Calculated density, Fermi velocity and volume per atom of crystals that contain palladium

Listed here are 9 crystals that contain palladium with their density, Fermi velocity and volume per atom. The values were calculated with PW91, using GPAW.

| crystal | density (g/cm³) | mean Fermi velocity (×10⁵ m/s) | volume per atom (Å³) |
|---|---|---|---|
| FeNiPdPt (Pmmm) | 12.6 | 3.1 | 13.7 |
| NiPdPtRu (Pmmm) | 13.7 | 2.9 | 14.0 |
| PdRu (P4/mmm) | 11.9 | 3.9 | 14.5 |
| PdPtSi (half-Heusler) | 11.6 | 6.2 | 15.8 |
| TiPd (CsCl type) | 8.0 | 3.5 | 16.0 |
| Al2Pd (antifluorite) | 5.1 | 10.5 | 17.5 |
| InAuPdSb (P3m1) | 10.2 | 8.2 | 22.0 |
| AgPdSnSb (P3m1) | 8.4 | 8.1 | 22.6 |
| PdTe2 (CdI2 type) | 8.0 | 6.4 | 25.1 |

There is a general tendency for the density to be lower in crystals with a larger volume per atom. The tendency does not hold for InAuPdSb and TiPd. With a volume per atom of 22.0 Å³, InAuPdSb exceeds TiPd (16.0 Å³), while its density of 10.2 g/cm³ is higher than the 8.0 g/cm³ of TiPd. The greater density of InAuPdSb compared with TiPd, despite its larger volume per atom, follows from its higher mean atomic mass: 135.0 u as opposed to 77.1 u. Since density is mean atomic mass over volume per atom, the heavier atoms more than offset the extra volume. AgPdSnSb and Al2Pd also depart from the tendency: AgPdSnSb has the larger volume per atom (22.6 Å³ against 17.5 Å³), yet its density of 8.4 g/cm³ is higher than the 5.1 g/cm³ of Al2Pd. Although AgPdSnSb has the larger volume per atom, it is the denser of the two because its atoms are heavier on average, at 113.7 u against 53.5 u for Al2Pd. Density is mean atomic mass divided by volume per atom, so this accounts for the difference. The volumes per atom of PdPtSi and TiPd, 15.8 Å³ and 16.0 Å³, are nearly equal, whereas their densities, 11.6 g/cm³ and 8.0 g/cm³, are distinctly apart.

Calculations with PW91 generally overestimate volumes by a small margin, so the densities are slightly underestimated.